### Table of density and volume per atom for crystals of space group Cmmm that contain bromine

I calculated density and volume per atom for 9 crystals of space group Cmmm that contain bromine with PBE, using the unnamed plane-wave code. The results are collected in the table below. Unlike the other values, the mean atomic mass follows from the formula alone.

| crystal | mean atomic mass (u) | density (g/cm³) | volume per atom (Å³) |
|---|---|---|---|
| KBe2Br | 34 | 1.706 | 33.3 |
| CaAlBrCl3 | 42 | 1.484 | 47.2 |
| K4Br3 | 57 | 1.667 | 56.4 |
| WBrF4 | 57 | 3.513 | 26.8 |
| K4TeBr2 | 63 | 2.308 | 45.6 |
| SbSeBr3 | 88 | 3.628 | 40.3 |
| TlBr3 | 111 | 3.988 | 46.2 |
| HfBr | 129 | 9.423 | 22.8 |
| Hf3Br2 | 139 | 7.685 | 30.0 |

- Crystals with a higher density mostly have a smaller volume per atom.
- This does not hold for TlBr3 and KBe2Br. Although TlBr3 has the higher density (3.988 g/cm³ against 1.706 g/cm³), its volume per atom of 46.2 Å³ is larger than that of KBe2Br, 33.3 Å³.
- Why is TlBr3 denser than KBe2Br when its volume per atom is larger? Its atoms are heavier on average, at 111 u compared with 34 u, and density is mean atomic mass over volume per atom.
- The 3 crystals that contain potassium have a mean volume per atom of 45.1 Å³. The others have a mean of 35.5 Å³.